Listed below are 9 chlorine-doped crystals with their change in volume per atom and distance to the site's neighbours. All values were computed with r2SCAN+rVV10 using VASP 6.6.1.

| crystal | crystal structure | defect | change in volume (%) | mean distance to neighbours (Å) |
|---|---|---|---|---|
| W2Te2SeS | P3m1 | Cl-doped, cell of 24 atoms | -1.68 | 2.49 |
| Cd3HgTe4 | R3m | Cl-doped, cell of 32 atoms | 0.33 | 2.88 |
| WTe2 | P6_3/mmc | Cl-doped, cell of 24 atoms | -1.32 | 2.50 |
| Ga2SeS | P-6m2 | Cl-doped, cell of 32 atoms | 0.50 | 2.64 |
| NbMoTe2Se2 | P-6m2 | Cl-doped, cell of 24 atoms | -2.75 | 2.48 |
| PbSb2Te4 | R-3m | Cl-doped, cell of 28 atoms | -0.33 | 2.95 |
| ZrHfS4 | P-3m1 | Cl-doped, cell of 24 atoms | -0.29 | 2.67 |
| WMoO6 | Pm | Cl-doped, cell of 32 atoms | 4.22 | 2.40 |
| ZrHfSe4 | P-3m1 | Cl-doped, cell of 36 atoms | -0.59 | 2.71 |

The data show no systematic dependence of distance to the site's neighbours on change in volume per atom. Of the crystals listed, Cl-doped WMoO6 has the largest change in volume per atom (4.22 %) and Cl-doped NbMoTe2Se2 the smallest (-2.75 %).